# Results for crystals that contain zirconium: densities

For 9 crystals that contain zirconium, the densities were calculated with PBEsol, using Quantum ESPRESSO, and are summarised in the table. The column of mean atomic mass is derived from the chemical formula alone.

| crystal | structure | mean atomic mass (u) | density (g/cm³) |
|---|---|---|---|
| ZrHfMoN3 | P3m1 | 67.95 | 10.3 |
| Zr3HfMo2N6 | P-3m1 | 60.68 | 9.0 |
| Zr4HfNbN6 | Cm | 60.03 | 8.7 |
| ZrNbCN | P4/nmm | 52.54 | 7.6 |
| Zr6CN5 | Cmmm | 52.45 | 7.3 |
| Zr3Ti2NbN6 | C2/m | 45.53 | 7.0 |
| SrZr2PbO6 | Amm2 | 57.33 | 6.8 |
| Sr2ZrNbO6 | Pmm2 | 45.54 | 5.6 |
| ZrTiVSi3 | Amm2 | 45.71 | 5.0 |

Of the crystals listed, ZrHfMoN3 has the highest density, at 10.3 g/cm³, and ZrTiVSi3 the lowest, at 5.0 g/cm³. The density and the mean atomic mass tend to rise together, with a higher density usually accompanied by a higher mean atomic mass.

One departure from this is found for Zr6CN5 compared with SrZr2PbO6. The density is higher for Zr6CN5 (7.3 g/cm³ against 6.8 g/cm³), but the mean atomic mass is lower (52.45 u against 57.33 u). Despite the heavier atoms of SrZr2PbO6, its density is lower than that of Zr6CN5. The volume per atom is larger (14.0 Å³ against 11.9 Å³), and since density is mass over volume per atom, this accounts for the difference. A further exception is found for Zr3Ti2NbN6 and ZrTiVSi3: Zr3Ti2NbN6 has the higher density (7.0 g/cm³ against 5.0 g/cm³), yet its mean atomic mass is lower (45.53 u against 45.71 u). ZrTiVSi3 is less dense than Zr3Ti2NbN6 although its atoms are heavier. This is because they take up more room, 15.1 Å³ per atom against 10.8 Å³, and density is mean atomic mass divided by volume per atom. Averaged over the 3 crystals that contain hafnium, the density is 9.3 g/cm³. For the remaining crystals the average is 6.5 g/cm³.